Point defects in crystals that contain selenium: change in volume per atom and maximum gap near the Fermi level

Calculations with VASP at the PBEsol level have now been completed for 16 point defects in crystals that contain selenium, and the table gives their change in volume per atom and maximum gap near the Fermi level.

```
crystal      crystal structure                      defect  change in volume (%)  max. gap near the Fermi level (eV)
Mg3Te2Se                  C2/m                    12.5% Cl                 0.765                                0.51
Zn2TeSe                  P-4m2   P-doped, cell of 32 atoms                −2.483                                0.98
MgZnSe2                  I-42d  Ag-doped, cell of 32 atoms                −0.228                                1.52
Zn4Te3Se                  Amm2                    6.25% Ga                 1.131                                0.50
Mg3Zn4Se4S3               Imm2                     12.5% P                −0.988                                1.67
Cd5Se2S3                 I-4m2                      20% Ag                −2.463                                0.39
Zn2SeS                    P3m1                       25% P                 0.060                                0.54
Cd4Se3S                  P-43m  Al-doped, cell of 32 atoms                −0.297                                0.60
MgSe               zinc blende                    6.25% Al                 0.225                                2.36
SnSe2O6                 P2_1/c                     8.33% N                −0.195                                2.04
Mg2Zn4Se3S3               P3m1  Al-doped, cell of 36 atoms                 1.259                                1.37
Cs2SnSe3                  C2/m                    8.33% Sr                −2.282                                1.24
NaPt2Se3                P6_3mc  Br-doped, cell of 24 atoms                 0.433                                0.40
BeSe               zinc blende  Te-doped, cell of 54 atoms                 1.086                                2.36
Zn4TeSe2S                 Pmm2   I-doped, cell of 32 atoms                 1.416                                0.99
GeSeS                       Cc                    8.33% Sb                −0.222                                0.55
```

In this table, maximum gap near the Fermi level and change in volume per atom show no clear relation to each other. For P-doped Zn2TeSe and I-doped Zn4TeSe2S, the maximum gap near the Fermi level is about the same (0.98 eV, 0.99 eV), while the change in volume per atom differs clearly (−2.483 %, 1.416 %).